# Maximum atomic spin moment and density of crystals of three elements

Calculated values of the maximum atomic spin moment and density for 9 crystals of three elements are summarized below. The calculations used PBEsol as implemented in VASP.

```
crystal           max. spin moment of an atom (μB)  density (g/cm³)
Li8VO6 (R-3)                                  0.96            2.783
Al2CoRh (P4/mmm)                              0.21            7.325
MnCu2Sn (Ama2)                                2.62            8.942
Ga2Fe3Mo3 (R-3m)                              1.98            9.493
CoNi2Mo2 (I4mm)                               1.10            9.896
Fe6SiSn2 (P-62m)                              2.30            8.252
ZnFe2Ni (P4/mmm)                              2.41            8.590
CaRuO3 (Imma)                                 0.99            5.582
Fe3Co3Pt2 (Pmmm)                              2.71           12.641
```

Among these crystals, Fe3Co3Pt2 has the highest density, 12.641 g/cm³, and Li8VO6 the lowest, 2.783 g/cm³. Crystals with a higher density tend to have a larger maximum atomic spin moment as well, although the trend is not strict. An example that departs from the trend is CoNi2Mo2. Its density of 9.896 g/cm³ lies above the 8.590 g/cm³ of ZnFe2Ni, yet its maximum atomic spin moment is smaller: 1.10 μB against 2.41 μB. A mean density of 9.744 g/cm³ is found for the 4 crystals that contain iron, compared with 6.906 g/cm³ for the rest.